## Computed mean nearest-neighbour distance, density and minimum direct gap of crystals that contain oxygen

The mean nearest-neighbour distance, density and minimum direct gap shown in the table for 16 crystals that contain oxygen are not measured but computed, using TPSS as implemented in VASP 6.6.1.

```json
[
  {"crystal": "CO2", "structure": "Fd-3m", "mean nearest-neighbour distance (Å)": 1.37, "density (g/cm³)": 2.28, "minimum direct gap (eV)": 3.97},
  {"crystal": "SrZrO3", "structure": "R-3c", "mean nearest-neighbour distance (Å)": 2.19, "density (g/cm³)": 5.34, "minimum direct gap (eV)": 3.89},
  {"crystal": "SiGeO4", "structure": "Cmmm", "mean nearest-neighbour distance (Å)": 1.82, "density (g/cm³)": 5.18, "minimum direct gap (eV)": 2.88},
  {"crystal": "SiGeO4", "structure": "P-42_1m", "mean nearest-neighbour distance (Å)": 1.80, "density (g/cm³)": 5.18, "minimum direct gap (eV)": 2.79},
  {"crystal": "YNbO4", "structure": "P2_1", "mean nearest-neighbour distance (Å)": 2.05, "density (g/cm³)": 5.57, "minimum direct gap (eV)": 2.67},
  {"crystal": "BaSrZrTiO6", "structure": "Pmm2", "mean nearest-neighbour distance (Å)": 2.13, "density (g/cm³)": 5.58, "minimum direct gap (eV)": 2.54},
  {"crystal": "HfPbO3", "structure": "cubic perovskite", "mean nearest-neighbour distance (Å)": 2.23, "density (g/cm³)": 10.24, "minimum direct gap (eV)": 2.47},
  {"crystal": "Ba2ZrTiO6", "structure": "Fm-3m", "mean nearest-neighbour distance (Å)": 2.19, "density (g/cm³)": 6.12, "minimum direct gap (eV)": 2.45},
  {"crystal": "Ba2ZrPbO6", "structure": "Fm-3m", "mean nearest-neighbour distance (Å)": 2.28, "density (g/cm³)": 7.18, "minimum direct gap (eV)": 2.32},
  {"crystal": "CuScO2", "structure": "R-3m", "mean nearest-neighbour distance (Å)": 1.92, "density (g/cm³)": 4.49, "minimum direct gap (eV)": 2.32},
  {"crystal": "GeO2", "structure": "Pbca", "mean nearest-neighbour distance (Å)": 1.88, "density (g/cm³)": 5.91, "minimum direct gap (eV)": 2.21},
  {"crystal": "ScTaSn2O6", "structure": "Fm-3m", "mean nearest-neighbour distance (Å)": 2.17, "density (g/cm³)": 6.92, "minimum direct gap (eV)": 1.85},
  {"crystal": "ZrTiSn2O6", "structure": "Fm-3m", "mean nearest-neighbour distance (Å)": 2.15, "density (g/cm³)": 5.96, "minimum direct gap (eV)": 1.77},
  {"crystal": "Cs2PbO3", "structure": "Cmc2_1", "mean nearest-neighbour distance (Å)": 2.43, "density (g/cm³)": 6.17, "minimum direct gap (eV)": 1.60},
  {"crystal": "Ca2HfPbO6", "structure": "P4/mmm", "mean nearest-neighbour distance (Å)": 2.23, "density (g/cm³)": 6.47, "minimum direct gap (eV)": 1.57},
  {"crystal": "InAgO2", "structure": "R-3m", "mean nearest-neighbour distance (Å)": 2.12, "density (g/cm³)": 7.00, "minimum direct gap (eV)": 1.02}
]
```

Of all the crystals in the table, Cs2PbO3 has the largest mean nearest-neighbour distance, at 2.43 Å, whereas CO2 has the smallest mean nearest-neighbour distance, at 1.37 Å. A general trend links the two properties, in that a larger mean nearest-neighbour distance usually comes with a higher density. A counterexample is provided by SrZrO3, whose mean nearest-neighbour distance of 2.19 Å is larger than the 2.12 Å of InAgO2, while its density (5.34 g/cm³) is nevertheless lower than the 7.00 g/cm³ of InAgO2. Cs2PbO3 and HfPbO3 also do not follow the pattern, since Cs2PbO3 has the larger mean nearest-neighbour distance of the two, 2.43 Å to 2.23 Å, while its density of 6.17 g/cm³ is lower than the 10.24 g/cm³ of HfPbO3.